# Band gaps of crystals of space group P-4m2 that contain germanium

Listed are 10 crystals of space group P-4m2 that contain germanium and their band gaps. The calculations used SCAN and were carried out in VASP. The structures were relaxed with a different method, r2SCAN, before these calculations. The mean atomic mass is given for reference. It is derived from the formula, not computed.

```json
[
  {"crystal": "NiPd2MoGe2", "mean atomic mass (u)": 85.5, "band gap (eV)": 0.0},
  {"crystal": "Ca3Hf3Ge2C2", "mean atomic mass (u)": 82.5, "band gap (eV)": 0.0},
  {"crystal": "CdGeP2", "mean atomic mass (u)": 61.7, "band gap (eV)": 0.0},
  {"crystal": "Hf3GeO8", "mean atomic mass (u)": 61.3, "band gap (eV)": 1.6},
  {"crystal": "HfGeO4", "mean atomic mass (u)": 52.5, "band gap (eV)": 1.7},
  {"crystal": "ZnGeP2", "mean atomic mass (u)": 50.0, "band gap (eV)": 0.4},
  {"crystal": "MgGeP2", "mean atomic mass (u)": 39.7, "band gap (eV)": 0.5},
  {"crystal": "ZrGeO4", "mean atomic mass (u)": 38.0, "band gap (eV)": 1.6},
  {"crystal": "GeSiC2", "mean atomic mass (u)": 31.2, "band gap (eV)": 1.7},
  {"crystal": "TiGeO4", "mean atomic mass (u)": 30.7, "band gap (eV)": 2.6}
]
```

As a rule here, the mean atomic mass is lower in crystals whose band gap is larger. Not every crystal fits. Hf3GeO8 has the larger band gap (1.6 eV, against 0.4 eV for ZnGeP2) but the higher mean atomic mass (61.3 u, against 50.0 u). Crystals that contain oxygen, 4 in all, average 1.9 eV in band gap, against 0.4 eV for the rest. Consider TiGeO4 2.6 eV, ZrGeO4 1.6 eV, HfGeO4 1.7 eV. Going down the group, the band gap changes without a single direction.